We calculate the outward shift of the neighbours and maximum shift of a host atom of 11 gallium vacancies in crystals that contain nitrogen with PBEsol, using the unnamed code, and collect the results below.

```
crystal     crystal structure                                      defect  mean outward shift of neighbours (Å)  max. shift of a host atom (Å)
AlGa5P3N3                P3m1  Ga vacancy (site 3 of 5), cell of 47 atoms                                   0.1                          0.280
Sc3Ga2InN6                 Cm  Ga vacancy (site 2 of 2), cell of 23 atoms                                   0.1                          0.192
Sc3GaN4                P4/mmm                Ga vacancy, cell of 31 atoms                                   0.2                          0.197
Ga3AlN4                    Cm  Ga vacancy (site 2 of 3), cell of 31 atoms                                   0.2                          0.223
Ga6PN5                     Cm  Ga vacancy (site 2 of 6), cell of 23 atoms                                   0.2                          0.304
Ga5PN4                    R3m  Ga vacancy (site 2 of 5), cell of 29 atoms                                   0.3                          0.279
AlGa2In3N6                 Cm  Ga vacancy (site 2 of 2), cell of 35 atoms                                   0.3                          0.314
AlGa3In4N8                 Cm  Ga vacancy (site 3 of 3), cell of 31 atoms                                   0.3                          0.337
AlGa3P2N2                  Cm  Ga vacancy (next to 2 N), cell of 31 atoms                                   0.3                          0.577
Al4Ga2P3N3               P3m1  Ga vacancy (3-fold site), cell of 47 atoms                                   0.3                          0.349
GaInN2                   P3m1  Ga vacancy (site 1 of 3), cell of 35 atoms                                   0.4                          0.402
```

The Ga vacancy in AlGa3P2N2 has the largest maximum shift of a host atom in the table, at 0.577 Å, and the Ga vacancy in Sc3Ga2InN6 the smallest, at 0.192 Å. In general, where the outward shift of the neighbours is larger, the maximum shift of a host atom is larger too. Compare the Ga vacancy in Sc3GaN4 and the Ga vacancy in AlGa5P3N3. The outward shift of the neighbours of the Ga vacancy in Sc3GaN4 is larger, 0.2 Å against 0.1 Å, yet its maximum shift of a host atom of 0.197 Å is smaller than the 0.280 Å of the Ga vacancy in AlGa5P3N3.